**Density and volume per atom for a set of crystals of space group Pmmm**

Here are 9 crystals of space group Pmmm with their density and volume per atom, all calculated with SCAN in VASP.

| crystal | density (g/cm³) | volume per atom (Å³) |
|---|---|---|
| Pb4Se3S | 8.03 | 28.375 |
| Al8Co3Ru5 | 7.51 | 12.407 |
| TiTaSi2 | 7.90 | 14.969 |
| Hf2RuWN4 | 13.59 | 10.662 |
| SnSiO4 | 5.82 | 10.020 |
| Ru3W | 14.44 | 14.005 |
| TiNbSi2 | 5.41 | 15.126 |
| TiVSi2 | 4.70 | 13.687 |
| TiNbGa2 | 7.36 | 15.796 |

The volume per atom ranges from 10.020 Å³ for SnSiO4 up to 28.375 Å³ for Pb4Se3S. Here the density and the volume per atom seem unrelated, at least in any way the table makes clear. The density comes from dividing the mean atomic mass (in u) by the volume per atom (in Å³). Multiplying by 1.6605 then gives the value in g/cm³.